Calculated minimum direct gap, electron affinity and ionisation energy of sheets that contain selenium

The table lists the calculated minimum direct gap, electron affinity and ionisation energy of 18 sheets that contain selenium, obtained with LAK in VASP. The calculations use structures previously relaxed with PBE+D3(BJ).

<table>
<tr><th>crystal</th><th>form</th><th>minimum direct gap (eV)</th><th>electron affinity (eV)</th><th>ionisation energy (eV)</th></tr>
<tr><td>ZrHfSeS3</td><td>2 layers</td><td>1.3</td><td>5.2</td><td>6.42</td></tr>
<tr><td>ZrSn3Se8</td><td>2 layers</td><td>0.8</td><td>5.6</td><td>6.37</td></tr>
<tr><td>SnSe2</td><td>2 layers</td><td>1.5</td><td>5.1</td><td>6.32</td></tr>
<tr><td>GeSn2Se6</td><td>3 layers</td><td>1.0</td><td>5.3</td><td>6.15</td></tr>
<tr><td>ZrSeS</td><td>4 layers</td><td>1.6</td><td>5.2</td><td>6.15</td></tr>
<tr><td>GeSeS</td><td>2 layers</td><td>1.0</td><td>5.8</td><td>6.15</td></tr>
<tr><td>ZrHfSe2S2</td><td>2 layers</td><td>1.0</td><td>5.1</td><td>6.14</td></tr>
<tr><td>HfSeS</td><td>single layer</td><td>2.1</td><td>4.9</td><td>6.12</td></tr>
<tr><td>Bi2TeSe2</td><td>parallel, Se over Se</td><td>1.6</td><td>4.4</td><td>5.89</td></tr>
<tr><td>In2SeS</td><td>single layer</td><td>2.3</td><td>3.6</td><td>5.85</td></tr>
<tr><td>HfSe2</td><td>4 layers</td><td>1.9</td><td>4.9</td><td>5.84</td></tr>
<tr><td>GaSe</td><td>turned 180°, Se over a hollow</td><td>2.3</td><td>3.5</td><td>5.73</td></tr>
<tr><td>InSe</td><td>4 layers</td><td>2.0</td><td>3.8</td><td>5.71</td></tr>
<tr><td>Ga2TeSe</td><td>2 layers</td><td>1.8</td><td>4.0</td><td>5.63</td></tr>
<tr><td>Sb4Se5S</td><td>2 layers</td><td>1.4</td><td>4.0</td><td>5.21</td></tr>
<tr><td>MoSe2</td><td>5 layers</td><td>1.6</td><td>4.1</td><td>5.08</td></tr>
<tr><td>WSe2</td><td>3 layers</td><td>1.8</td><td>3.7</td><td>4.96</td></tr>
<tr><td>Bi2Te2Se</td><td>3 layers</td><td>0.7</td><td>4.3</td><td>4.95</td></tr>
</table>

The mean minimum direct gap is 1.1 eV for the 3 crystals that contain tin and 1.6 eV for the others. In general, the electron affinity is smaller for crystals whose minimum direct gap is larger. ZrSeS runs against this tendency: its minimum direct gap is larger than that of Bi2Te2Se (1.6 eV vs. 0.7 eV), but its electron affinity is larger (5.2 eV vs. 4.3 eV).